### Table of minimum optical phonon frequency and Young's modulus for crystals that contain zinc

For 17 crystals that contain zinc, the minimum optical phonon frequency and Young's modulus were calculated with PET-OMAD-S in UPET 0.3.1. The results are listed in the table below. The mean atomic mass follows from the formula of each crystal and therefore does not depend on the calculations.

```
crystal       structure  mean atomic mass (u)  min. optical phonon at Γ (cm⁻¹)  Young's modulus (GPa)
Mg3ZnGe2O8         R-3m                    29                           135.49                    235
Hf2ZnCuSi4        P-4m2                    75                            99.27                    205
ZnNi             P4/mmm                    62                           219.75                    194
NaYZnN2            I4mm                    41                           120.76                    109
HfZnCu2         Heusler                    93                           140.60                     99
Mg3ZnSe4           R-3m                    57                            50.40                     95
ZnSiSb2           I-42d                    84                            60.18                     76
ZnSe           wurtzite                    72                            54.42                     76
MgZn5Se6           Pmm2                    69                            41.83                     66
Zn3Au        Cu3Au type                    98                            85.55                     65
Zn4C3              R-3m                    43                            51.60                     63
MgZn2CdS4          P3m1                    49                            41.90                     62
Mg2Zn3TeS4          R3m                    50                            29.52                     57
Zn2Cd3Se3S2          Cm                    77                            39.26                     55
Zn2CdTeSe2         P3m1                    88                            33.13                     54
MgZn2TeSe2         P3m1                    73                            37.60                     51
Mg5ZnTe6           P31m                    79                            35.62                     33
```

No crystal in the table exceeds the Young's modulus of Mg3ZnGe2O8, which is 235 GPa, and none falls below that of Mg5ZnTe6, which is 33 GPa. With some exceptions, the crystals with higher minimum optical phonon frequencies are also those with higher Young's moduli. Zn3Au and Mg3ZnSe4 run against this tendency. Although the minimum optical phonon frequency of Zn3Au is higher, 85.55 cm⁻¹ as against 50.40 cm⁻¹, its Young's modulus (65 GPa) is lower than that of Mg3ZnSe4 (95 GPa).